Results on shear modulus, Debye temperature and formation energy for crystals of space group P4_2/mnm

Calculations with MACE-MPA-0 in MACE 0.3.16 have now been completed for 13 crystals of space group P4_2/mnm, and the table presents the resulting shear modulus, Debye temperature and formation energy.

| crystal | shear modulus (GPa) | elastic Debye temperature (K) | formation energy (eV/atom) |
|---|---|---|---|
| MgCu4P2 | 33.23 | 332.87 | -0.2136 |
| NbNi4P2 | 77.30 | 461.12 | -0.6310 |
| CdBi2O6 | 44.60 | 323.94 | -1.0332 |
| CaBi2O6 | 43.55 | 340.49 | -1.4883 |
| ZnO | 30.71 | 347.47 | -1.5421 |
| GeO2 | 129.61 | 721.42 | -1.7836 |
| SnO2 | 84.55 | 509.63 | -1.8249 |
| Ti2Sn3O10 | 89.00 | 573.98 | -2.3429 |
| Be3B2O6 | 108.43 | 1021.04 | -2.4929 |
| NbO2 | 72.56 | 520.99 | -2.5907 |
| Ta2ZnO6 | 83.46 | 467.15 | -2.7082 |
| TiO2 | 103.60 | 753.39 | -3.1796 |
| HfO2 | 103.39 | 478.09 | -3.7127 |

The table shows a tendency for Debye temperature and shear modulus to increase together, though not without exceptions. One departure from the trend concerns ZnO and CdBi2O6. With a Debye temperature of 347.47 K, ZnO lies above CdBi2O6 at 323.94 K, but its shear modulus, 30.71 GPa, is lower than that of CdBi2O6, 44.60 GPa. Among all entries, the Debye temperature is highest for Be3B2O6, with 1021.04 K, and lowest for CdBi2O6, with 323.94 K.